# Band gaps of crystals that contain indium

We calculated the band gaps of 8 crystals that contain indium with PBE+D2 in Quantum ESPRESSO, and the results are listed below. The structures used here come from an earlier relaxation with PBEsol. We did not calculate the mean atomic mass. It is simply worked out from the chemical formula.

| crystal | structure | mean atomic mass (u) | band gap (eV) |
|---|---|---|---|
| In3SbAs2 | Cm | 102.68 | 0.000 |
| GaIn4As5 | R3m | 90.36 | 0.000 |
| In4As3P | R3m | 89.38 | 0.000 |
| Ca2In3As3 | P4mm | 81.17 | 0.000 |
| InAgO2 | P6_3/mmc | 63.67 | 0.366 |
| AlIn3O6 | R3 | 46.74 | 1.832 |
| InNi2SbO6 | R3 | 45.00 | 0.146 |
| InAlN2 | Pmn2_1 | 42.45 | 1.134 |

On average, the band gap is 0.000 eV for the 4 crystals that contain arsenic and 0.869 eV for the rest. The mean atomic mass and the band gap mostly pull in opposite directions here: a higher mean atomic mass usually comes with a smaller band gap. Not every crystal fits, though. InAgO2 has a higher mean atomic mass than InNi2SbO6 (63.67 u against 45.00 u), yet a larger band gap (0.366 eV against 0.146 eV).

As a rule, the band gaps we get from PBE+D2 are smaller than the measured ones.